**Table of surface energy, ionisation energy and band gap for films that contain tin**

Calculations with PBEsol in VASP 6.6.1 give the surface energy, ionisation energy and band gap for each of the 18 films that contain tin in the table.

| crystal | crystal structure | film | surface energy (J/m²) | ionisation energy (eV) | band gap (eV) |
|---|---|---|---|---|---|
| SnSiO4(010) | P2_1/c | 6.8 Å | 1.1 | 7.920 | 2.02 |
| HfSnO4(010) | Cmmm | 10.2 Å | 1.4 | 7.019 | 1.33 |
| Sr2TiSnO6(100) | I4/m | 8.4 Å | 1.1 | 6.241 | 2.45 |
| Ca2ZrSnS6(010) | P2_1/c | 14.0 Å | 0.6 | 6.080 | 0.91 |
| TiSnS4(110) | Imma | 5.0 Å | 0.4 | 6.014 | 0.73 |
| CdSnAs2(110) | I-42d | 4.3 Å | 0.5 | 5.284 | 1.06 |
| Sr2SnO4(110) | Cmce | 7.8 Å | 1.1 | 5.025 | 2.40 |
| Ge2SnS3(11-20) | P3m1 | 3.8 Å | 0.2 | 4.916 | 1.12 |
| Sn2PbS3(11-20) | P-3m1 | 4.1 Å | 0.2 | 4.809 | 1.40 |
| Sn2Pb3Se4S(11-20) | R3m | 4.2 Å | 0.2 | 4.668 | 1.28 |
| SnPb4TeS4(11-20) | R3m | 4.2 Å | 0.2 | 4.639 | 1.40 |
| Ge2SnSe3(11-20) | P3m1 | 6.0 Å | 0.4 | 4.599 | 0.40 |
| Sn2TeS(010) | Cm | 8.5 Å | 0.3 | 4.545 | 0.66 |
| SnPbSeS(11-20) | R3m | 8.4 Å | 0.3 | 4.488 | 0.89 |
| SrCdSnH2(11-20) | P3m1 | 9.5 Å | 0.6 | 4.323 | 0.51 |
| PbSnS2(110) | P4/mmm | 11.8 Å | 0.2 | 4.241 | 0.95 |
| SnTe2(001) | Pa-3 | 14.9 Å | 0.1 | 4.203 | 0.21 |
| Li2CdGe2Sn(11-20) | R3m | 4.5 Å | 0.6 | 3.791 | 0.18 |

On the whole, the ionisation energy and the band gap rise together: where the ionisation energy is higher, the band gap is mostly larger too. The trend does not hold for Ca2ZrSnS6(010) and SnPb4TeS4(11-20). Although Ca2ZrSnS6(010) has the higher ionisation energy, 6.080 eV compared with 4.639 eV, its band gap of 0.91 eV is smaller than that of SnPb4TeS4(11-20), 1.40 eV.